**Crystals of space group I-42d: formation energy and band gap**

This table covers 11 crystals of space group I-42d. Its columns give the formation energy and band gap, computed with r2SCAN using VASP 6.6.1. Keep in mind that the mean atomic mass is not computed. It is fixed by the formula.

```
crystal	mean atomic mass (u)	formation energy (eV/atom)	band gap (eV)
GaAuTe2	130.47	-0.2733	0.0
CdPbAs2	117.36	-0.0698	0.0
In2SbAs	106.58	-0.3087	0.0
SiTe2	94.43	-0.0938	1.4
InAuS2	93.98	-0.3960	0.0
Mg2TeSe	63.80	-1.2523	3.0
ScInN2	46.95	-0.9909	2.2
LiInS2	46.47	-1.1478	2.7
GaAlP2	39.66	-0.6315	1.9
Si2GeC	35.20	0.0996	0.7
CaSiN2	24.04	-1.4670	4.5
```

Put the formation energy next to the band gap. Where the formation energy is higher, the band gap is mostly smaller. Compare SiTe2 with InAuS2. The formation energy is −0.0938 eV/atom for SiTe2 and −0.3960 eV/atom for InAuS2. The band gap is 1.4 eV for SiTe2 and 0.0 eV for InAuS2. So here the trend breaks, since the band gap of SiTe2 is larger. The same thing happens with Si2GeC and GaAuTe2. Si2GeC has a formation energy of 0.0996 eV/atom, and GaAuTe2 has −0.2733 eV/atom. That gives Si2GeC the higher formation energy. But in band gap it is 0.7 eV against 0.0 eV, so Si2GeC's band gap is larger.